We calculated the density and Fermi velocity of 7 crystals of space group Cmmm that contain ruthenium. The method was PBEsol, and the program was GPAW 26.7.0. The results are in the table.

```
crystal  density (g/cm³)  mean Fermi velocity (×10⁵ m/s)
IrRu                17.2                            4.42
RuW                 16.2                            4.68
RhRu                12.2                            3.96
Co2RhRu             11.2                            3.54
CoRu                10.7                            3.27
CuRu                10.7                            3.51
Co2NiRu             10.3                            2.90
```

- RuW had the highest Fermi velocity in the table, 4.68 ×10⁵ m/s. Co2NiRu had the lowest, 2.90 ×10⁵ m/s.
- We saw a tendency in the table. Where the density was higher, the Fermi velocity was mostly higher too.
- IrRu went against this. Its density was higher than that of RuW (17.2 g/cm³ against 16.2 g/cm³). Yet its Fermi velocity was lower: 4.42 ×10⁵ m/s against 4.68 ×10⁵ m/s.
- The 3 crystals that contain cobalt had a mean Fermi velocity of 3.24 ×10⁵ m/s. The others averaged 4.14 ×10⁵ m/s.
- In CoRu 3.27 ×10⁵ m/s, RhRu 3.96 ×10⁵ m/s, IrRu 4.42 ×10⁵ m/s, one element moved down its group. The Fermi velocity rose without a break.